The 11 crystals of two elements in the table were treated with r2SCAN in VASP, and their minimum direct gaps are given as calculated. Unlike the other columns, the mean atomic mass comes from the formula, not from the calculations.

| crystal | structure | minimum direct gap (eV) | mean atomic mass (u) |
|---|---|---|---|
| SiC3 | P3m1 | 3.7 | 16 |
| Al2O3 | Pbcn | 6.6 | 20 |
| SrC2 | P-1 | 2.9 | 37 |
| Ag2O3 | Fdd2 | 0.9 | 53 |
| SiGe3 | P6_3mc | 0.5 | 61 |
| BBr3 | P6_3/m | 0.9 | 63 |
| BiF3 | Fm-3m | 4.9 | 66 |
| SiGe13 | R3m | 0.4 | 69 |
| WN2 | P-6m2 | 1.5 | 71 |
| PtN2 | Pa-3 | 1.9 | 74 |
| KI | Cmcm | 4.4 | 83 |

Across the table, the mean atomic mass varies without evident dependence on the minimum direct gap. The minimum direct gap ranges from 0.4 eV for SiGe13 to 6.6 eV for Al2O3.